**Table of density of states near the Fermi level and work function for films that contain titanium**

For each of 10 films that contain titanium, the table gives the density of states near the Fermi level and work function as calculated with PBE in GPAW. Crystal structures were relaxed beforehand with PBEsol.

| crystal | crystal structure | film | DOS within 0.2 eV of the Fermi level (states/eV per atom) | work function (eV) |
|---|---|---|---|---|
| ZrTiC2(010) | Pmmn | 6.8 Å | 0.187 | 4.1 |
| TiSiGe(001) | P2/c | 12.0 Å | 0.570 | 4.7 |
| ZrTiSi4(001) | – | 8 Å, Zr at the surface | 0.571 | 3.4 |
| TiAl4Ni(010) | Amm2 | 7.8 Å | 0.593 | 4.2 |
| TiPtSi2(100) | Pmn2_1 | 6.0 Å | 0.613 | 4.6 |
| Ti4CuSi3(100) | – | 13 Å, Cu at the surface | 0.660 | 3.0 |
| Ti11Ta2(0001) | – | 12 Å, Ta at the surface | 1.064 | 3.4 |
| TiTaCo2Si2(100) | Pmn2_1 | 7.3 Å | 1.076 | 4.5 |
| TiNbMo2(010) | Imm2 | 8.8 Å | 1.085 | 4.4 |
| Ti2AlMo(110) | Heusler | 6.7 Å | 1.114 | 4.5 |

- No crystal in the table exceeds Ti2AlMo(110) in density of states near the Fermi level (1.114 states/eV per atom), and none falls below ZrTiC2(010) (0.187 states/eV per atom).
- Sorting by density of states near the Fermi level does not bring the values of work function into any recognizable order.
- Pair with matching density of states near the Fermi level but differing work function: Ti11Ta2(0001) (1.064 states/eV per atom, 3.4 eV) and TiNbMo2(010) (1.085 states/eV per atom, 4.4 eV).